Calculated distance to the site's neighbours, substitution energy and change in volume per atom (method PBE+D3(BJ), code GPAW 26.7.0) are tabulated for 10 bismuth-doped crystals.

```
crystal	crystal structure	defect	mean distance to neighbours (Å)	substitution energy (eV)	change in volume (%)
SnPb2I6	P3m1	Bi-doped, cell of 36 atoms	3.1901	1.81	0.4
TaMoS4	P-3m1	Bi-doped, cell of 36 atoms	3.0015	1.84	0.7
W3MoSe4S4	P3m1	Bi-doped, cell of 36 atoms	2.8864	2.93	2.1
WSnSeS3	P3m1	Bi-doped, −1% biaxial strain in the (0001) plane, cell of 24 atoms	2.8822	2.00	-0.6
WMoTeSe3	P3m1	Bi-doped, cell of 36 atoms	2.8757	2.26	1.0
W3MoSe3S5	Cm	Bi-doped, cell of 24 atoms	2.8609	2.30	2.5
WMo3Se2S6	Pmm2	Bi-doped, cell of 24 atoms	2.8606	2.09	2.6
GeSn3Se8	P-3m1	Bi-doped, cell of 36 atoms	2.8563	0.84	-0.3
W2Mo2Se5S3	P3m1	Bi-doped, cell of 36 atoms	2.7912	5.15	3.1
NbSeS	P-6m2	Bi-doped, cell of 24 atoms	2.7083	4.03	4.3
```

- Crystals with a higher substitution energy tend to have a larger change in volume per atom as well.
- Bi-doped W3MoSe4S4 and Bi-doped WMo3Se2S6 do not follow this: Bi-doped W3MoSe4S4 has the higher substitution energy (2.93 eV against 2.09 eV), but its change in volume per atom is smaller (2.1 % against 2.6 %).
- A further exception: Bi-doped WSnSeS3 has the higher substitution energy (2.00 eV against 1.81 eV for Bi-doped SnPb2I6), yet its change in volume per atom is smaller (−0.6 % against 0.4 %).
- Of all entries, the change in volume per atom is largest for Bi-doped NbSeS, at 4.3 %, and smallest for Bi-doped WSnSeS3, at −0.6 %.

The defects are neutral, and their energies are for atoms exchanged with the pure elements.